This table gathers calculated volume per atom and band gap for 9 crystals that contain sodium. The calculations were done in the unnamed plane-wave code with PBE.

| crystal | volume per atom (Å³) | band gap (eV) |
|---|---|---|
| NaWSe3 (Cmmm) | 21.29 | 0.00 |
| NaMg2Si2 (P4/mmm) | 28.43 | 0.00 |
| Na3Ti (Cu3Au type) | 28.38 | 0.00 |
| Na7N3 (R-3m) | 38.06 | 0.00 |
| Na2GeO2 (Cmcm) | 15.80 | 0.17 |
| Na3OF (Pm-3m) | 17.12 | 1.96 |
| NaH3 (R-3m) | 11.08 | 1.99 |
| NaH (R3m) | 16.43 | 3.26 |
| NaF (I4/mmm) | 12.96 | 6.10 |

As a rule of thumb for this table, the band gap is smaller in crystals whose volume per atom is larger. Na3OF and Na2GeO2 go against this. Although Na3OF has the larger volume per atom of the two, 17.12 Å³ against 15.80 Å³, its band gap is larger, 1.96 eV against 0.17 eV.